Calculated net spin moment per atom and Fermi velocity of crystals of two elements

For 12 crystals of two elements, we report the net spin moment per atom and Fermi velocity as obtained from calculations with SCAN, run in GPAW. The crystal structures used here had already been relaxed with PBE before these calculations were run. The column with the mean atomic mass is taken from the formula of each crystal rather than from the calculations.

| crystal | structure | net moment per atom (μB) | mean atomic mass (u) | mean Fermi velocity (×10⁵ m/s) |
|---|---|---|---|---|
| CoPt | CsCl type | 1.21 | 127.0 | 4.84 |
| FePd | CsCl type | 1.80 | 81.1 | 3.60 |
| FePt | CsCl type | 1.83 | 125.5 | 3.81 |
| FeGe | P6_3/mmc | 1.24 | 64.2 | 3.78 |
| FeNi | CsCl type | 1.91 | 57.3 | 3.23 |
| FePd | P4/mmm | 1.75 | 81.1 | 5.40 |
| FeNi | P4/mmm | 1.76 | 57.3 | 5.40 |
| FeCo | CsCl type | 2.39 | 57.4 | 6.66 |
| FeGe | NiAs type | 0.94 | 64.2 | 4.45 |
| FePt | P4/mmm | 1.78 | 125.5 | 5.59 |
| TiCo | CsCl type | 0.44 | 53.4 | 4.51 |
| FeGe | zinc blende | 1.34 | 64.2 | 5.71 |

The net spin moment per atom is largest for FeCo, with 2.39 μB, and smallest for TiCo, with 0.44 μB. No clear trend connects the net spin moment per atom with the mean atomic mass here. Splitting the table into the 3 crystals that contain germanium and all others gives mean net spin moments per atom of 1.17 μB and 1.65 μB, respectively.